**Table of band gaps for crystals that contain aluminium**

The following table holds the band gaps of 12 crystals that contain aluminium. The values come from calculations in VASP with rSCAN. All calculations start from structures relaxed earlier with PBE. The column of mean atomic mass is derived from the formula alone.

```
crystal,structure,mean atomic mass (u),band gap (eV)
LaLuAl2O6,Imm2,46.38,5.066
ScAlInN3,Imm2,38.13,2.303
NaAlO2,R-3m,20.49,2.140
CaZrAl2O6,P4/mmm,28.13,2.100
YSc2Al2InN6,C2,35.97,1.929
Al3InP4,P3m1,39.96,1.798
YAlInN3,Imm2,45.45,1.669
Al2In3BP6,Cm,49.59,0.759
AlGaIn2S6,P-6m2,51.87,0.579
Al3Ir,P6_3/mmc,68.29,0.000
Al3NiRu,I4mm,48.14,0.000
Al5Co2Pt3,C2/m,83.80,0.000
```

Averaged over the 3 crystals that contain oxygen, the band gap is 3.102 eV. For the remaining crystals it is 1.004 eV. The band gap and the mean atomic mass tend to move in opposite directions: where the band gap is larger, the mean atomic mass is mostly lower. Compared with YSc2Al2InN6, LaLuAl2O6 has a larger band gap (5.066 eV against 1.929 eV) but a mean atomic mass that is higher (46.38 u against 35.97 u). This pair runs against the tendency. ScAlInN3 and CaZrAl2O6 form another exception. Of the two, ScAlInN3 has the larger band gap, 2.303 eV against 2.100 eV, but its mean atomic mass of 38.13 u is higher than the 28.13 u of CaZrAl2O6. Calculations of this kind do not show whether all of these crystals can be made. Some exist only on paper.